### Computed mean nearest-neighbour distance and work function for films with (10-10) faces

This table covers 11 films with (10-10) faces. For each it gives mean nearest-neighbour distance and work function, as calculated with PBEsol using GPAW 26.7.0.

| crystal | crystal structure | film | mean nearest-neighbour distance (Å) | work function (eV) |
|---|---|---|---|---|
| Zr(10-10) | hcp | 11.0 Å | 3.10 | 3.887 |
| In(10-10) | hcp | 14.5 Å | 3.20 | 3.947 |
| Ti2Ga(10-10) | P6_3/mmc | 3.9 Å | 2.59 | 4.020 |
| AlCd(10-10) | R-3m | 4.3 Å | 2.84 | 4.164 |
| CaGe2(10-10) | P6_3mc | 6.9 Å | 2.70 | 4.409 |
| CuAuSn2(10-10) | P-3m1 | 11.0 Å | 2.65 | 4.415 |
| ZnNiGeSn(10-10) | – | 7 Å, Ge at the surface | 2.45 | 4.459 |
| CuAuSnBi(10-10) | – | 7 Å, Bi at the surface | 2.64 | 4.471 |
| WMoGe2(10-10) | – | 8 Å, Ge at the surface | 2.50 | 4.484 |
| WN(10-10) | wurtzite | 10.0 Å | 1.98 | 4.892 |
| Ru(10-10) | hcp | 11.6 Å | 2.61 | 4.923 |

Crystals with a larger mean nearest-neighbour distance mostly have a smaller work function. Compare CuAuSn2(10-10) and Ti2Ga(10-10). The mean nearest-neighbour distance is larger for CuAuSn2(10-10) (2.65 Å) than for Ti2Ga(10-10) (2.59 Å). The work function is larger for CuAuSn2(10-10) (4.415 eV) than for Ti2Ga(10-10) (4.020 eV). The work function is largest for Ru(10-10) (4.923 eV) and smallest for Zr(10-10) (3.887 eV). Ti2Ga(10-10) and Ru(10-10) nearly match in mean nearest-neighbour distance, at 2.59 Å and 2.61 Å. They differ clearly in work function, at 4.020 eV and 4.923 eV.